Calculated band gap, density, mean nearest-neighbour distance and maximum zone-centre phonon frequency without LO shift of crystals of space group R-3m that contain chlorine

Below, 7 crystals of space group R-3m that contain chlorine are compared by their band gap, density, mean nearest-neighbour distance and maximum zone-centre phonon frequency without LO shift, each calculated with WC as implemented in SIESTA.

| crystal | band gap (eV) | density (g/cm³) | mean nearest-neighbour distance (Å) | max. phonon at Γ, no LO shift (cm⁻¹) |
|---|---|---|---|---|
| CsLaCl4 | 4.13 | 3.5 | 2.93 | 246.6 |
| Li2HCl | 3.95 | 1.6 | 2.30 | 750.4 |
| Tl2BrCl | 2.03 | 6.5 | 3.20 | 132.4 |
| Rb2LiLuCl6 | 5.07 | 3.5 | 2.74 | 362.0 |
| K2LiLuCl6 | 4.98 | 3.0 | 2.72 | 377.7 |
| In2BrCl | 0.99 | 4.4 | 3.17 | 124.2 |
| BaPbCl6 | 0.00 | 4.1 | 2.69 | 264.0 |

The density and the maximum zone-centre phonon frequency without LO shift tend to run counter to each other, with a higher density generally accompanied by a lower maximum zone-centre phonon frequency without LO shift. Tl2BrCl does not fit this tendency: its density is higher than that of In2BrCl (6.5 g/cm³ against 4.4 g/cm³), yet its maximum zone-centre phonon frequency without LO shift is higher (132.4 cm⁻¹ against 124.2 cm⁻¹). The 3 crystals that contain lithium have a mean maximum zone-centre phonon frequency without LO shift of 496.7 cm⁻¹, compared with 191.8 cm⁻¹ for the rest. The highest maximum zone-centre phonon frequency without LO shift in the table belongs to Li2HCl (750.4 cm⁻¹), and the lowest to In2BrCl (124.2 cm⁻¹).